Table of crystals of space group P3m1 with elastic constant C33 and mean nearest-neighbour distance

Below are 13 crystals of space group P3m1 with their elastic constant C33 and mean nearest-neighbour distance. All values are calculated: EAM, run in LAMMPS.

```
crystal       C33 (GPa)  mean nearest-neighbour distance (Å)
Fe3Co10Pt         320.9                                 2.50
Fe2Co5Ni3         301.6                                 2.50
Co2Ni2CuPd        280.4                                 2.51
Fe2Co5Cu3         293.4                                 2.51
Fe2CoNi           261.4                                 2.52
Fe2Co5Pt3         302.0                                 2.52
Fe2Co5Pd3         284.9                                 2.53
Fe2NiAg           202.4                                 2.57
Al2Cu2Au3Pd2      175.6                                 2.64
TiTaCo            274.1                                 2.67
Ti2Cu3Ag          190.5                                 2.68
AlCuAg2           149.4                                 2.74
Ti2CuAg           181.5                                 2.77
```

A larger mean nearest-neighbour distance tends to go with a lower elastic constant C33, though not in every case. One exception: Fe2Co5Pt3 has a larger mean nearest-neighbour distance than Co2Ni2CuPd, 2.52 Å against 2.51 Å, but its elastic constant C33 is higher, 302.0 GPa against 280.4 GPa. Along Fe2Co5Ni3 2.50 Å, Fe2Co5Pd3 2.53 Å, Fe2Co5Pt3 2.52 Å, where only one element changes down its group, the mean nearest-neighbour distance changes direction. Compare TiTaCo and Ti2Cu3Ag: mean nearest-neighbour distance 2.67 Å and 2.68 Å, nearly equal. Elastic constant C33 274.1 GPa and 190.5 GPa, clearly apart.